### Lattice parameter a and formation energy of crystals of space group P2/c that contain silicon

This brief covers 13 crystals of space group P2/c that contain silicon. For each, it gives lattice parameter a and formation energy. The values come from MACE-MPA-0 calculations run in MACE 0.3.16.

```
crystal     a (Å)  formation energy (eV/atom)
SiGeO4     4.2673                     -2.2359
HfWSi4     4.8210                     -0.3374
HfTiSi4    4.8483                     -0.4935
HfTaSi4    4.8607                     -0.4475
ZrHfSi4    4.9652                     -0.4987
ZrSiO4     5.3163                     -3.0034
ZrNiSi4    5.4168                     -0.3025
Hf2SiGeO8  5.6294                     -3.0615
HfNiSi4    5.6608                     -0.2506
TiNiSi4    5.7079                     -0.3085
TiVSi4     5.8414                     -0.5132
TiMoSi4    5.9879                     -0.5047
SrLaSi4    6.1785                     -0.5026
```

The largest lattice parameter a belongs to SrLaSi4, at 6.1785 Å. The smallest belongs to SiGeO4, at 4.2673 Å. The lattice parameter a and the formation energy show no clear relation in this table. Down one group: TiNiSi4 5.7079 Å, ZrNiSi4 5.4168 Å, HfNiSi4 5.6608 Å. The lattice parameter a does not change in one direction throughout. Hf2SiGeO8 and HfNiSi4 have nearly the same lattice parameter a: 5.6294 Å and 5.6608 Å. Their formation energies differ clearly: -3.0615 eV/atom and -0.2506 eV/atom.